We used the unnamed code with PBEsol to calculate the mean nearest-neighbour distance and band gap of 12 crystals that contain lead. The table shows the values. The mean atomic mass is not a calculated result. It follows from the formula.

```
crystal              mean nearest-neighbour distance (Å)  mean atomic mass (u)  band gap (eV)
Ca3Pb (Cu3Au type)                                3.5302                    82          0.000
BaCa7Pb16 (Pm)                                    3.2236                   156          0.000
HgSnPb2Te4 (P4/mmm)                               3.1404                   156          0.000
Pb4Se3S5 (Cm)                                     2.7056                   102          0.000
Ge5Sn2Pb3 (R3m)                                   2.6849                   122          0.000
Mg2Pb2As3P (R3m)                                  2.5973                    90          0.000
Ge11Pb (P3m1)                                     2.4849                    84          0.000
CaPbF4 (P4/mmm)                                   2.4126                    54          4.327
Ag4PbP10 (R3m)                                    2.2927                    63          0.000
SrZr2PbO6 (P4/mmm)                                2.2337                    57          3.080
TiNbPb2O6 (Pmm2)                                  2.1007                    65          0.000
CuPbF6 (P-1)                                      1.9734                    48          0.000
```

The largest mean nearest-neighbour distance in the table is that of Ca3Pb, 3.5302 Å. The smallest is that of CuPbF6, 1.9734 Å. The mean atomic mass and the mean nearest-neighbour distance tend to rise together. For Ge5Sn2Pb3 and Ca3Pb the order is not as expected. Ge5Sn2Pb3 has a higher mean atomic mass (122 u against 82 u) and a smaller mean nearest-neighbour distance (2.6849 Å against 3.5302 Å).